For 11 films that contain lead, the table gives the surface energy and band gap as calculated with LDA in Quantum ESPRESSO 7.5.

```
crystal          crystal structure    film  surface energy (J/m²)  band gap (eV)
CsPbBr3(010)                  Pnma   6.7 Å                   0.28          3.261
Pb2TeSe(11-20)                R-3m   4.4 Å                   0.35          1.171
PbSe(110)                rock salt   4.4 Å                   0.36          1.414
SnPb2TeSe2(110)             I4/mmm   9.2 Å                   0.36          0.211
WPbO4(001)                  I4_1/a   5.8 Å                   0.42          2.534
CoAuPb4(100)                  I422   6.9 Å                   0.47          0.000
PbClF(100)                  P4/nmm  10.0 Å                   0.48          3.338
Pb5SeS4(100)                I4/mmm   6.3 Å                   0.70          0.000
Ca2Au2Pb(100)               P4/mbm   7.8 Å                   1.01          0.000
CaZrAl2Pb2(100)               I4mm   8.5 Å                   1.04          0.000
RhPb(10-11)                 P6/mmm   4.3 Å                   1.22          0.000
```

The crystals with a higher surface energy mostly have a smaller band gap. PbClF(100) runs against this tendency: its surface energy is higher than that of Pb2TeSe(11-20) (0.48 J/m² vs. 0.35 J/m²), but its band gap is larger (3.338 eV vs. 1.171 eV).